# Computed defect formation energy and maximum shift of a host atom for lanthanum interstitials

All entries are calculated values: the defect formation energy and maximum shift of a host atom of 8 lanthanum interstitials, computed with MACE-MPA-0 using MACE.

| crystal | crystal structure | defect | defect formation energy (eV) | max. shift of a host atom (Å) |
|---|---|---|---|---|
| LaB6 | Pm-3m | La interstitial, cell of 29 atoms | 12.973 | 0.55 |
| La2O3 | C2/m | La interstitial, −2.4% biaxial strain in the (10-10) plane, cell of 31 atoms | 12.972 | 0.28 |
| LaCe2O3 | P-3m1 | La interstitial, cell of 25 atoms | 6.983 | 1.97 |
| LaYTa2O8 | P2 | La interstitial, cell of 25 atoms | 3.765 | 1.08 |
| CaLa2S4 | I-42d | La interstitial, cell of 29 atoms | 3.437 | 2.94 |
| CaLaCu4Ge4 | C2/m | La interstitial, cell of 31 atoms | 1.577 | 4.26 |
| LaSn3 | Cu3Au type | La interstitial, cell of 33 atoms | 0.348 | 0.59 |
| NaLaNi4Si2 | P-6m2 | La interstitial, cell of 33 atoms | −2.230 | 3.97 |

No crystal in the table exceeds the defect formation energy of the La interstitial in LaB6 (12.973 eV), and none falls below that of the La interstitial in NaLaNi4Si2 (−2.230 eV). Maximum shift of a host atom and defect formation energy are negatively correlated in this set: crystals whose maximum shift of a host atom is larger mostly have a lower defect formation energy. One exception concerns the La interstitial in LaCe2O3 and the La interstitial in LaSn3. The maximum shift of a host atom is larger for the La interstitial in LaCe2O3 (1.97 Å) than for the La interstitial in LaSn3 (0.59 Å), whereas the defect formation energy is higher for the La interstitial in LaCe2O3 (6.983 eV) than for the La interstitial in LaSn3 (0.348 eV). Only neutral defects are treated, and their energies assume that atoms are exchanged with the pure elements.